This table gives calculated values of the band gaps for 9 crystals that contain tantalum. The calculations used r2SCAN and were carried out in VASP 6.6.1. Prior to these calculations, the structures were relaxed with PBE. The mean atomic mass requires no calculation of the crystal, since it is fixed by the chemical formula.

| crystal | structure | mean atomic mass (u) | band gap (eV) |
|---|---|---|---|
| TaNbRhRu5 | Pmm2 | 110 | 0.0 |
| TaNbO5 | Cmmm | 51 | 1.7 |
| NaLiTa2Se6 | R3 | 87 | 0.8 |
| TaAlO4 | C2/m | 45 | 4.6 |
| ZrTaNbN3 | Cm | 68 | 0.0 |
| Ba2HfTaO6 | P4/mmm | 73 | 0.0 |
| TaNbAs2O10 | Pmc2_1 | 42 | 3.1 |
| Ba2YTaO6 | Fm-3m | 64 | 3.9 |
| Ta2V2CN3 | P-6m2 | 65 | 0.0 |

A comparison of averages gives a mean band gap of 2.7 eV for the 5 crystals that contain oxygen, against 0.2 eV for all other entries. The table shows a tendency for the mean atomic mass to decrease as the band gap increases, such that crystals with a larger band gap mostly have a lower mean atomic mass. NaLiTa2Se6 and Ta2V2CN3 do not follow the tendency. The band gap is 0.8 eV for NaLiTa2Se6 and 0.0 eV for Ta2V2CN3, so larger for NaLiTa2Se6, while the mean atomic mass of NaLiTa2Se6 (87 u) is higher than that of Ta2V2CN3 (65 u).